## Films that contain cobalt and their density of states near the Fermi level, work function and maximum atomic spin moment

For 9 films that contain cobalt, the density of states near the Fermi level, work function and maximum atomic spin moment given below were obtained from RPBE calculations carried out in SIESTA. Prior to these calculations, all structures were relaxed with PBEsol.

<table>
<tr><th>crystal</th><th>crystal structure</th><th>film</th><th>DOS within 0.2 eV of the Fermi level (states/eV per atom)</th><th>work function (eV)</th><th>max. spin moment of an atom (μB)</th></tr>
<tr><td>CoMoSi(110)</td><td>half-Heusler</td><td>3.9 Å</td><td>1.14</td><td>4.293</td><td>0.0</td></tr>
<tr><td>CoNiCu(11-20)</td><td>P3m1</td><td>6.2 Å</td><td>1.08</td><td>4.029</td><td>1.9</td></tr>
<tr><td>CoIr(001)</td><td>C2/m</td><td>12.9 Å</td><td>1.45</td><td>4.411</td><td>1.6</td></tr>
<tr><td>Co4Rh(110)</td><td>I4/m</td><td>11.9 Å</td><td>1.20</td><td>3.760</td><td>2.1</td></tr>
<tr><td>CoNiPd(11-20)</td><td>P3m1</td><td>6.5 Å</td><td>1.13</td><td>4.125</td><td>2.1</td></tr>
<tr><td>CoCu5(001)</td><td>P2/m</td><td>6.2 Å</td><td>0.84</td><td>4.673</td><td>1.5</td></tr>
<tr><td>AlCo(001)</td><td>–</td><td>12 Å, Al at the surface</td><td>0.86</td><td>4.127</td><td>0.7</td></tr>
<tr><td>FeCo(010)</td><td>Cmmm</td><td>4.0 Å</td><td>0.80</td><td>4.510</td><td>2.9</td></tr>
<tr><td>CoIrRu(0001)</td><td>–</td><td>13 Å, Co at the surface</td><td>1.26</td><td>4.437</td><td>1.8</td></tr>
</table>

The maximum atomic spin moment shows no systematic dependence on the work function for these crystals. The maximum atomic spin moment ranges from 0.0 μB for CoMoSi(110) to 2.9 μB for FeCo(010).